Calculated change in volume per atom and distance to the site's neighbours of point defects in crystals that contain cobalt

Calculations with PET-OMat-S in UPET were carried out for 11 point defects in crystals that contain cobalt, and the resulting change in volume per atom and distance to the site's neighbours are collected below.

```
crystal,crystal structure,defect,change in volume (%),mean distance to neighbours (Å)
Al2CoIr,P4/mmm,6.25% Ga,0.20,2.7242
TiNbAl3Co3,R-3m,"Ni-doped, cell of 32 atoms",0.13,2.7038
Co2Pd,I4/mmm,11.1% Ni,-1.38,2.6136
Fe3Co2Pt,P4/mmm,12.5% Ru,1.51,2.5994
CoNi3Si8,Cmmm,12.5% Ge,2.44,2.5897
MnCoTe,half-Heusler,"Ni-doped, cell of 24 atoms",0.88,2.5767
Co3IrSi4,R3,"Fe-doped, cell of 32 atoms",-1.61,2.5498
Ti3Co3SiGe2,P-6,"Ga-doped, cell of 27 atoms",0.15,2.5101
CoCu2,fluorite,25% Ru,3.19,2.4683
Co2Ge,Pnma,12.5% As,0.13,2.4645
ZrCo2Si2,I4/mmm,"Mn-doped, cell of 25 atoms",0.59,2.2622
```

Of the crystals listed, CoCu2 with 25% Ru has the largest change in volume per atom, at 3.19 %, and Fe-doped Co3IrSi4 the smallest, at -1.61 %. No clear relation between the change in volume per atom and the distance to the site's neighbours is found in this table.